Data set on point defects in crystals that contain niobium, with maximum shift of a host atom and outward shift of the neighbours

This entry records maximum shift of a host atom and outward shift of the neighbours of 10 point defects in crystals that contain niobium. The values were calculated with PBE, using VASP 6.6.1.

```
crystal	crystal structure	defect	max. shift of a host atom (Å)	mean outward shift of neighbours (Å)
SrZrNb2O8	C2	O vacancy (site 3 of 4), cell of 23 atoms	0.39	-0.166
TaNbPdS6	–	Pd-on-S antisite (site 1 of 6), sheet, cell of 27 atoms	0.10	0.055
Sr2TiNbO6	I4/m	Sr vacancy, cell of 29 atoms	0.21	0.048
HfTaNbC3	I4mm	Hf-on-Nb antisite, cell of 30 atoms	0.02	0.020
TaNb2WC2	P3m1	C vacancy (next to 3 Nb and 3 W), cell of 23 atoms	0.04	0.007
Y2TaNbO8	C2	O vacancy (site 2 of 4), cell of 23 atoms	0.09	0.009
NbMoN2	P-6m2	N vacancy, cell of 35 atoms	0.09	-0.044
Nb6InSn	Pm-3	Sn vacancy, cell of 31 atoms	0.05	-0.048
TaNbO5	Pm	Ta vacancy, cell of 27 atoms	0.59	0.132
TiNbSi4	Amm2	Si vacancy (site 2 of 4), cell of 29 atoms	0.27	-0.062
```

Across these crystals, the maximum shift of a host atom showed no clear dependence on the outward shift of the neighbours. Of the crystals listed, the Ta vacancy in TaNbO5 had the largest outward shift of the neighbours, 0.132 Å, and the O vacancy in SrZrNb2O8 the smallest outward shift of the neighbours, −0.166 Å.